Calculations with PBE in VASP supplied the density and volume per atom shown for the 9 crystals that contain hafnium in this table.

```
crystal        structure  density (g/cm³)  volume per atom (Å³)
Hf3Rh3SiGe2          P-6             11.5                  16.4
Zr2Hf3C2N3           R3m             10.6                  12.2
Zr2Hf2CN3           R-3m             10.1                  12.2
HfTiCN              C2/m              9.4                  11.1
La2HfTe2N2         P-6m2              7.5                  23.3
Hf3VO8                Cm              7.1                  14.0
Ba6HfTiO10         I-42m              5.9                  18.9
Ba2Mg3ZrHfCo2         Pm              5.3                  25.4
Hf2SiGeO8          P-4m2              3.3                  24.5
```

The volume per atom ranges from 11.1 Å³ for HfTiCN to 25.4 Å³ for Ba2Mg3ZrHfCo2. Sorting the table by volume per atom shows the density changing in the opposite direction in most cases, if not in all. Not every pair follows it, however. For Hf3Rh3SiGe2 the volume per atom is 16.4 Å³ and for HfTiCN it is 11.1 Å³, so Hf3Rh3SiGe2 has the larger volume per atom, but its density of 11.5 g/cm³ is higher than the 9.4 g/cm³ found for HfTiCN. Although Hf3Rh3SiGe2 has the larger volume per atom, it is the denser of the two because its atoms are heavier on average, at 113.06 u against 63.09 u for HfTiCN. Averaged over the 3 crystals that contain carbon, the volume per atom is 11.8 Å³, against 20.4 Å³ for the rest.